**Films with (010) faces: density of states near the Fermi level, surface energy, net spin moment per atom and mean nearest-neighbour distance**

Listed below are 15 films with (010) faces with their density of states near the Fermi level, surface energy, net spin moment per atom and mean nearest-neighbour distance, as obtained from PBEsol calculations in VASP.

```
crystal       crystal structure    film  DOS within 0.2 eV of the Fermi level (states/eV per atom)  surface energy (J/m²)  net moment per atom (μB)  mean nearest-neighbour distance (Å)
TiTaO4(010)                Cmmm  13.5 Å                                                        0.4                  0.555                     0.118                               1.9603
Fe2Co(010)                 Fmmm   6.0 Å                                                        0.9                  2.709                     2.349                               2.3886
MnMo(010)                  Cmmm   8.5 Å                                                        1.1                  2.874                     0.763                               2.5403
FeMo(010)                  Cmme   6.3 Å                                                        1.0                  2.845                     1.032                               2.5237
Co4Rh(010)                 Immm   7.0 Å                                                        1.3                  2.778                     1.537                               2.3929
MnW(010)                   Cmmm   6.4 Å                                                        1.1                  3.191                     0.544                               2.5294
Co5Ir(010)                 Cmmm  15.8 Å                                                        1.5                  3.042                     1.400                               2.4568
FeCoNi(010)                Imm2   5.3 Å                                                        1.3                  2.778                     1.755                               2.4329
Fe5Co(010)                 Cmmm  17.9 Å                                                        0.8                  2.851                     2.320                               2.4106
CoCu3Ag(010)               Imm2   3.6 Å                                                        1.0                  1.728                     0.363                               2.4773
TiVO4(010)                 Cmmm   6.5 Å                                                        0.2                  0.338                     0.167                               1.8356
CoNiRu(010)                Pmm2   5.3 Å                                                        1.6                  3.024                     0.517                               2.4447
Ni3Pd(010)               P2_1/m   3.6 Å                                                        1.7                  2.270                     0.649                               2.3729
FeCo(010)                  Cmmm  11.9 Å                                                        1.0                  2.635                     2.189                               2.3897
Fe3Co(010)                 Immm   5.9 Å                                                        0.9                  2.778                     2.410                               2.3973
```

Between surface energy and net spin moment per atom there is no evident correlation here. The 6 crystals that contain iron have a mean net spin moment per atom of 2.009 μB, the remaining ones a mean of 0.673 μB.